For 14 sheets that contain phosphorus I computed the energy above the bulk and layer spacing with PBE+D3(BJ). The calculations were carried out in the unnamed code, and the table summarizes the results.

| crystal | form | energy above the bulk (J/m²) | layer spacing (Å) |
|---|---|---|---|
| AsPS3 | 4 layers | 0.373 | 4.716 |
| Cu2WP2Cl2 | 3 layers | 0.465 | 5.083 |
| VBiP2Br2 | 2 layers | 0.422 | 5.765 |
| GeP | 3 layers | 0.564 | 5.970 |
| MoPBr | 4 layers | 1.139 | 6.078 |
| TiPS3 | 2 layers | 0.442 | 6.128 |
| NiPS3 | 2 layers | 0.388 | 6.190 |
| MoPI | 3 layers | 1.331 | 6.208 |
| SiGe5AsP5 | 2 layers | 0.513 | 6.220 |
| WPI | 2 layers | 1.432 | 6.244 |
| MgTiP2S6 | 2 layers | 0.359 | 6.293 |
| AgBiP2Se6 | 2 layers | 0.378 | 6.585 |
| As4P3I3 | 2 layers | 0.386 | 7.241 |
| TiGePTe2 | 2 layers | 0.590 | 9.970 |

At 9.970 Å, the layer spacing of TiGePTe2 is the largest in the table. The smallest layer spacing, 4.716 Å, belongs to AsPS3. The energy above the bulk and the layer spacing show no consistent relation across these crystals.